# Listing of longitudinal speed of sound, effective electron mass, elastic constant C11 and static permittivity for crystals of space group Fm-3m

We calculate longitudinal speed of sound, effective electron mass, elastic constant C11 and static permittivity for 6 crystals of space group Fm-3m with PBEsol, using the unnamed plane-wave code, and list them below.

```json
[
  {"crystal": "Ba2TaAlO6", "longitudinal speed of sound (km/s)": 6.4, "electron mass (mₑ)": 0.837, "C11 (GPa)": 275.1, "static relative permittivity": 24},
  {"crystal": "Cs2SnF6", "longitudinal speed of sound (km/s)": 2.2, "electron mass (mₑ)": 0.705, "C11 (GPa)": 21.8, "static relative permittivity": 7},
  {"crystal": "Rb2SnCl6", "longitudinal speed of sound (km/s)": 2.6, "electron mass (mₑ)": 0.479, "C11 (GPa)": 19.4, "static relative permittivity": 8},
  {"crystal": "Na6CdI8", "longitudinal speed of sound (km/s)": 2.5, "electron mass (mₑ)": 0.411, "C11 (GPa)": 29.3, "static relative permittivity": 7},
  {"crystal": "Na6CdBr8", "longitudinal speed of sound (km/s)": 3.0, "electron mass (mₑ)": 0.380, "C11 (GPa)": 36.6, "static relative permittivity": 6},
  {"crystal": "K2TaSbO6", "longitudinal speed of sound (km/s)": 7.4, "electron mass (mₑ)": 0.362, "C11 (GPa)": 402.0, "static relative permittivity": 20}
]
```

Crystals with a higher longitudinal speed of sound tend to have a higher elastic constant C11 as well. Compare Rb2SnCl6 with Cs2SnF6: the longitudinal speed of sound of Rb2SnCl6 is higher at 2.6 km/s (against 2.2 km/s), but its elastic constant C11 of 19.4 GPa is lower than the 21.8 GPa of Cs2SnF6. The highest longitudinal speed of sound belongs to K2TaSbO6 (7.4 km/s), the lowest to Cs2SnF6 (2.2 km/s).